Calculations with PBE in the unnamed plane-wave code provided the density and volume per atom of 10 crystals that contain carbon, which are presented in the following table.

| crystal | structure | density (g/cm³) | volume per atom (Å³) |
|---|---|---|---|
| Sc3C | P6_3/mmc | 3 | 23.52 |
| SiC | rock salt | 4 | 8.35 |
| W2C | CdI2 type | 17 | 12.65 |
| WC3 | I4/mmm | 11 | 8.65 |
| Ba2C | antifluorite | 5 | 28.99 |
| B3C | Cu3Au type | 3 | 6.15 |
| WC3 | Pmm2 | 9 | 10.07 |
| Sn3C | Im-3m | 7 | 22.91 |
| SiC | CsCl type | 4 | 9.22 |
| ZrTi5C6 | P4/mmm | 5 | 10.72 |

No consistent tendency in the density can be read from the volume per atom for this set of crystals. The relation used here is that the density is the mean atomic mass, in u, divided by the volume per atom, in Å³, with a factor of 1.6605 for the conversion to g/cm³.